## Crystals that contain fluorine: transverse speed of sound, bulk modulus, band gap and Young's modulus

The table lists the transverse speed of sound, bulk modulus, band gap and Young's modulus of 11 crystals that contain fluorine. All values were calculated with PBEsol in VASP.

| crystal | transverse speed of sound (km/s) | bulk modulus (GPa) | band gap (eV) | Young's modulus (GPa) |
|---|---|---|---|---|
| MgF2 (Pbcn) | 3.92 | 94.59 | 7.061 | 124.92 |
| Na4IF3 (Pm-3m) | 2.33 | 27.24 | 4.497 | 39.48 |
| Al2GaF9 (P-3m1) | 4.62 | 127.12 | 6.165 | 178.89 |
| NbSeF2 (P4/mmm) | 3.15 | 101.97 | 0.000 | 112.40 |
| CsLi3F4 (Pm-3m) | 2.47 | 38.00 | 3.312 | 45.65 |
| InF3 (ReO3 type) | 2.98 | 93.08 | 3.755 | 94.66 |
| TiF2 (fluorite) | 3.76 | 124.65 | 0.205 | 157.39 |
| K2AlF5 (P4/mmm) | 2.48 | 29.38 | 6.581 | 40.27 |
| SrCaF4 (P4/mmm) | 3.10 | 79.87 | 6.842 | 96.12 |
| CsGeI2F (P4/mmm) | 1.77 | 29.06 | 0.520 | 39.38 |
| BaHF (half-Heusler) | 2.31 | 45.60 | 3.634 | 60.02 |

In most cases, where the bulk modulus is higher, the Young's modulus is higher. Not all pairs follow the trend. NbSeF2 has a higher bulk modulus than MgF2 (101.97 GPa vs. 94.59 GPa). Its Young's modulus is lower, though: 112.40 GPa vs. 124.92 GPa. The bulk modulus spans from 27.24 GPa for Na4IF3 to 127.12 GPa for Al2GaF9.